# Computed density and volume per atom for crystals of space group P4/m

Below are 9 crystals of space group P4/m with their density and volume per atom. The values come from calculations with PBE, run in VASP 6.6.1. The mean atomic mass is fixed by the formula. It is not an output of the calculations.

```
crystal	density (g/cm³)	volume per atom (Å³)	mean atomic mass (u)
Al2Cu	2.7	24.07	39.2
BiS7	3.9	23.09	54.2
C	2.1	9.66	12.0
Sc4GeSe	2.6	34.71	55.2
BeCdS4	3.5	19.98	41.6
WSi4B	5.9	14.37	51.2
Na3Cl2	1.9	24.90	28.0
Ti3Al2	4.0	16.42	39.5
Ti2Ga3	6.4	15.90	61.0
```

Where the mean atomic mass is higher, the density is mostly higher as well. Sc4GeSe and Ti3Al2 go against this. The mean atomic mass of Sc4GeSe is higher, 55.2 u against 39.5 u. Yet its density is lower, 2.6 g/cm³ against 4.0 g/cm³. Density is mean atomic mass over volume per atom. The atoms of Sc4GeSe are heavier than those of Ti3Al2. But the volume per atom is 34.71 Å³, against 16.42 Å³. So Sc4GeSe is the less dense of the two. The density is highest for Ti2Ga3 (6.4 g/cm³) and lowest for Na3Cl2 (1.9 g/cm³).